# Calculated bulk modulus, volume per atom and Young's modulus of crystals of space group P-1

The table lists the bulk modulus, volume per atom and Young's modulus of 9 crystals of space group P-1. All values were calculated with PET-OMAD-S in UPET 0.3.1.

<table>
<tr><th>crystal</th><th>bulk modulus (GPa)</th><th>volume per atom (Å³)</th><th>Young's modulus (GPa)</th></tr>
<tr><td>Sc3Al2InN6</td><td>197.92</td><td>10.5</td><td>330.35</td></tr>
<tr><td>TaNb2WO8</td><td>257.32</td><td>11.5</td><td>276.16</td></tr>
<tr><td>Ta2NbWO8</td><td>262.57</td><td>11.5</td><td>282.55</td></tr>
<tr><td>MgWH2O5</td><td>53.09</td><td>11.9</td><td>67.20</td></tr>
<tr><td>ZrHfSi4</td><td>130.04</td><td>16.1</td><td>224.84</td></tr>
<tr><td>Hf4ZnAl2Ga4Ag</td><td>118.95</td><td>16.6</td><td>185.97</td></tr>
<tr><td>TaVSe5</td><td>57.51</td><td>20.8</td><td>91.49</td></tr>
<tr><td>RhSb2Se8</td><td>46.33</td><td>23.1</td><td>52.99</td></tr>
<tr><td>ZrHfPb4</td><td>73.27</td><td>24.7</td><td>55.65</td></tr>
</table>

For ZrHfPb4, the volume per atom is 24.7 Å³. No other crystal here reaches that. At the other end stands Sc3Al2InN6, with 10.5 Å³. Crystals with a higher Young's modulus mostly have a smaller volume per atom. Check Hf4ZnAl2Ga4Ag and MgWH2O5 for yourself. Hf4ZnAl2Ga4Ag has the higher Young's modulus (185.97 GPa, against 67.20 GPa for MgWH2O5), yet its volume per atom (16.6 Å³) is larger than that of MgWH2O5 (11.9 Å³). Of the crystals listed, 3 contain oxygen. Their volume per atom averages 11.6 Å³, against 18.6 Å³ for the others.

Whether all of these crystals can be made is not shown by such calculations. Some have never been more than hypothetical.